This data set holds 8 crystals of two elements with their volume per atom, minimum direct gap and density, all calculated with PBE+D2 using Quantum ESPRESSO 7.5.

| crystal | structure | volume per atom (Å³) | minimum direct gap (eV) | density (g/cm³) |
|---|---|---|---|---|
| CuI | zinc blende | 26.29 | 1.3 | 6.0 |
| SnO2 | Fd-3m | 29.25 | 1.5 | 2.9 |
| CuI | P-3m1 | 25.59 | 1.6 | 6.2 |
| ZrS2 | CdI2 type | 22.49 | 1.6 | 3.8 |
| GeO2 | Fd-3m | 21.30 | 2.6 | 2.7 |
| Li2Se | antifluorite | 17.91 | 3.4 | 2.9 |
| BP | zinc blende | 11.51 | 3.4 | 3.0 |
| SiO2 | Fd-3m | 17.29 | 5.4 | 1.9 |

Of all entries, SnO2 had the largest volume per atom, at 29.25 Å³, and BP the smallest, at 11.51 Å³. Where the volume per atom was larger, the minimum direct gap was mostly smaller.

SnO2 and CuI (zinc blende) did not fit this. The volume per atom of SnO2 was larger (29.25 Å³ against 26.29 Å³), but its minimum direct gap, 1.5 eV, was larger than the 1.3 eV of CuI (zinc blende). For the series SiO2 17.29 Å³, GeO2 21.30 Å³, SnO2 29.25 Å³, where one element was replaced by the next heavier one in its group each time, the volume per atom rose throughout.